This table holds calculated values of the lattice parameter a and minimum direct gap for 12 crystals of space group P3m1 that contain nitrogen. All calculations used r2SCAN+rVV10 and were run in VASP 6.6.1.

```
crystal    a (Å)  minimum direct gap (eV)
Al3P2N     3.602                      0.6
HgSiPN     3.586                      0.3
InH2N      3.546                      2.2
GaInN2     3.355                      0.6
MgGeN2     3.208                      0.6
YAl4GaN6   3.203                      3.0
GaH2N      3.188                      3.9
Al4GaInN6  3.178                      1.8
ScAl4GaN6  3.172                      3.4
ScGa2BN4   3.035                      2.6
Ga3B5P2N6  2.998                      0.2
Al3B5P2N6  2.951                      0.3
```

Sorting by the lattice parameter a does not put the minimum direct gap in any recognisable order here.